Table of density of states near the Fermi level, formation energy and band gap, crystals of space group Cm

For 9 crystals of space group Cm I calculated density of states near the Fermi level, formation energy and band gap with PBE. The runs were done in Quantum ESPRESSO, and the results are in the table.

```
crystal     DOS within 0.2 eV of the Fermi level (states/eV per atom)  formation energy (eV/atom)  band gap (eV)
Ta2Nb3N5                                                        0.075                     -1.1650            0.0
Ba2Ti2N3F3                                                      0.258                     -2.1162            0.0
Cd2CuGeO4                                                       0.305                     -0.8327            0.0
HfNb2MoN4                                                       0.323                     -1.0292            0.0
Al2CuAg                                                         0.326                     -0.0559            0.0
Zr2HfMoC4                                                       0.360                     -0.7031            0.0
NiCu4Ag                                                         0.420                      0.0879            0.0
Cu4AgRh                                                         0.500                      0.1015            0.0
Al3Co2Ag2                                                       0.506                     -0.1266            0.0
```

The formation energy of Cu4AgRh is the highest in the set (0.1015 eV/atom), and that of Ba2Ti2N3F3 is the lowest (-2.1162 eV/atom). In most cases, the crystal with the higher formation energy also has the higher density of states near the Fermi level. NiCu4Ag goes against this: its formation energy is higher than that of Al3Co2Ag2 (0.0879 eV/atom against -0.1266 eV/atom), yet its density of states near the Fermi level is lower (0.420 states/eV per atom against 0.506 states/eV per atom). Mean formation energy: -1.4368 eV/atom for the 3 crystals that contain nitrogen, -0.2548 eV/atom for the remaining ones. These results don't establish that all the crystals can be made. A few exist only on paper.